## Formation energy, Young's modulus and bulk modulus of crystals of three elements

I ran PET-OMat-S calculations in UPET for 16 crystals of three elements. The table gives their formation energy, Young's modulus and bulk modulus.

| crystal | structure | formation energy (eV/atom) | Young's modulus (GPa) | bulk modulus (GPa) |
|---|---|---|---|---|
| MnCd3Te4 | P-43m | -0.383 | 31.99 | 37 |
| In5Sb4As | R3m | -0.125 | 45.45 | 40 |
| CaAlIn | Imma | -0.327 | 66.68 | 41 |
| Mg6AuSb | Amm2 | -0.205 | 39.66 | 41 |
| Lu2BiSb | R-3m | -0.846 | 74.96 | 55 |
| Co2SnPb3 | Fmm2 | 0.229 | 76.10 | 63 |
| Al2NiCu | R3m | -0.124 | 119.24 | 119 |
| MnFe2Co | P3m1 | 0.045 | 288.13 | 125 |
| FeNiGe2 | Pmc2_1 | -0.167 | 162.26 | 131 |
| Nb3ZnNi | I4mm | -0.056 | 122.55 | 155 |
| Al2NiRu | P4/mmm | -0.686 | 243.85 | 170 |
| Mn2RuGe | Ama2 | -0.136 | 243.24 | 182 |
| VMoSi4 | Cmme | -0.454 | 335.05 | 187 |
| Ni2PtSi | Pmm2 | -0.343 | 102.01 | 210 |
| VWSi | P-62m | -0.277 | 247.16 | 216 |
| Ti2AlN3 | C2/m | -1.517 | 419.96 | 262 |

The highest bulk modulus belongs to Ti2AlN3, with 262 GPa. The lowest belongs to MnCd3Te4, with 37 GPa. Crystals with a higher Young's modulus mostly have a higher bulk modulus as well. It is a tendency, not a strict rule. MnFe2Co and Ni2PtSi go against this. MnFe2Co has the higher Young's modulus, 288.13 GPa against 102.01 GPa. Yet its bulk modulus is lower, 125 GPa against 210 GPa. Split the table by whether the crystals contain antimony. The 3 that do average 45 GPa in bulk modulus, the others 146 GPa.